## Electron affinity and surface energy for films that contain arsenic

Unnamed-code calculations with r2SCAN gave the electron affinity and surface energy of the 19 films that contain arsenic tabulated below.

```
crystal          crystal structure    film  electron affinity (eV)  surface energy (J/m²)
AlGaAsP(010)                    Cm   5.9 Å                     4.9                  0.925
CuSiAsS(11-20)                 R3m   9.4 Å                     4.8                  0.642
Ga2SbAs(11-20)                P3m1   6.3 Å                     4.5                  0.526
In3AsP2(010)                  Imm2   6.3 Å                     4.5                  0.750
Ta2AsP(11-20)                P-6m2   6.6 Å                     4.4                  2.302
In2SbAs(110)                 I-42d   6.7 Å                     4.4                  0.531
Ga6Sb2AsP3(100)                 C2  18.4 Å                     4.1                  0.618
GaIn2As3(11-20)               P3m1  10.7 Å                     4.0                  0.560
GaInAs2(11-20)                P3m1   8.3 Å                     3.8                  0.488
GaInAsP(010)                    Cm  10.3 Å                     3.8                  0.557
GaAs(10-10)               wurtzite  10.5 Å                     3.8                  0.617
AlAs(10-10)               wurtzite  10.4 Å                     3.7                  0.757
Ga3As2P(100)                 I-4m2   4.0 Å                     3.6                  0.605
MgBe2As2(11-20)              P-3m1   3.8 Å                     3.3                  0.619
LaAs2(001)                  P2_1/c   5.1 Å                     3.3                  0.982
La5As4P(100)                  Immm   8.6 Å                     3.1                  1.173
KHgAs(11-20)              P6_3/mmc   9.0 Å                     2.9                  0.364
BaHfAs2(11-20)                R-3m   4.0 Å                     2.7                  0.567
Rb3As(0001)               P6_3/mmc  21.8 Å                     1.7                  0.196
```

The electron affinity and the surface energy show no clear relation in this table. Of these crystals, AlGaAsP(010) has the largest electron affinity, at 4.9 eV, and Rb3As(0001) the smallest electron affinity, at 1.7 eV.